The following table contains distance to the site's neighbours and change in volume per atom for 12 point defects in crystals that contain silicon. The values were calculated with UPET at the PET-OMat-S level.

| crystal | crystal structure | defect | mean distance to neighbours (Å) | change in volume (%) |
|---|---|---|---|---|
| TiSi2 | Fddd | 4.17% Sn, −3% biaxial strain in the (010) plane | 2.7190 | 1.154 |
| Ti4Ni4Si3Ge | Pm | 25% Ag | 2.7572 | 5.104 |
| SiGe5 | P-3m1 | 10% In | 2.6757 | 3.523 |
| ZrSiO4 | I4_1/a | Ge-doped, cell of 48 atoms | 1.7745 | 0.869 |
| Si7Ge | I-42m | P-doped, cell of 32 atoms | 2.3613 | −0.644 |
| SiGe | R3m | 6.25% Mn, +2.4% biaxial strain in the (0001) plane | 2.4381 | −0.122 |
| Co2NiSi6 | P-3m1 | 12.5% Fe | 2.3100 | 0.152 |
| Cr3Si | Pm-3n | 12.5% Ga | 2.5606 | 0.837 |
| Si4Sn | R3m | Al-doped, cell of 40 atoms | 2.4623 | 0.700 |
| Si2SnO6 | C2 | In-doped, cell of 36 atoms | 2.0419 | 0.149 |
| Si2GeSn | Pm | 25% Pb, +1.5% biaxial strain in the (010) plane | 2.6690 | 0.464 |
| Ta3NiSi4 | Pm | 6.25% As | 2.6304 | 1.053 |

The change in volume per atom is mostly larger where the distance to the site's neighbours is larger. Against this trend, the change in volume per atom of SiGe with 6.25% Mn (−0.122 %) is smaller than that of Ge-doped ZrSiO4 (0.869 %), even though the distance to the site's neighbours of SiGe with 6.25% Mn (2.4381 Å) is larger than that of Ge-doped ZrSiO4 (1.7745 Å). The change in volume per atom is 1.154 % for TiSi2 with 4.17% Sn and 5.104 % for Ti4Ni4Si3Ge with 25% Ag, a clear difference, even though the distance to the site's neighbours is almost the same (2.7190 Å and 2.7572 Å). Of all entries, the distance to the site's neighbours is largest for Ti4Ni4Si3Ge with 25% Ag (2.7572 Å) and smallest for Ge-doped ZrSiO4 (1.7745 Å).